This entry collects the maximum atomic spin moment and work function of 6 films with (100) faces that contain arsenic. The values are results of PBE calculations performed with the unnamed code.

| crystal | crystal structure | film | max. spin moment of an atom (μB) | work function (eV) |
|---|---|---|---|---|
| Mn2AlAs(100) | P2_1 | 14.1 Å | 2.79 | 4.23 |
| AlFe6AsN2(100) | I-42m | 5.2 Å | 1.97 | 4.30 |
| FeMoAs2(100) | Pmn2_1 | 10.0 Å | 2.25 | 4.49 |
| GdCuAs2(100) | P4/nmm | 5.9 Å | 6.93 | 4.30 |
| Mn4Al2SbAs(100) | – | 10 Å, As at the surface | 3.29 | 4.20 |
| CsVAs2Te7(100) | C2 | 15.9 Å | 1.47 | 4.56 |

As a rule, the maximum atomic spin moment and the work function move in opposite directions in this table, although individual crystals may depart from this. An exception is found in GdCuAs2(100) and Mn2AlAs(100). The maximum atomic spin moment of GdCuAs2(100) is larger (6.93 μB against 2.79 μB), but its work function, at 4.30 eV, is larger than that of Mn2AlAs(100), at 4.23 eV. The 3 crystals that contain aluminium have a mean work function of 4.24 eV, while the remaining crystals have a mean of 4.45 eV. Of the crystals in the table, CsVAs2Te7(100) has the largest work function, at 4.56 eV, and Mn4Al2SbAs(100) the smallest, at 4.20 eV.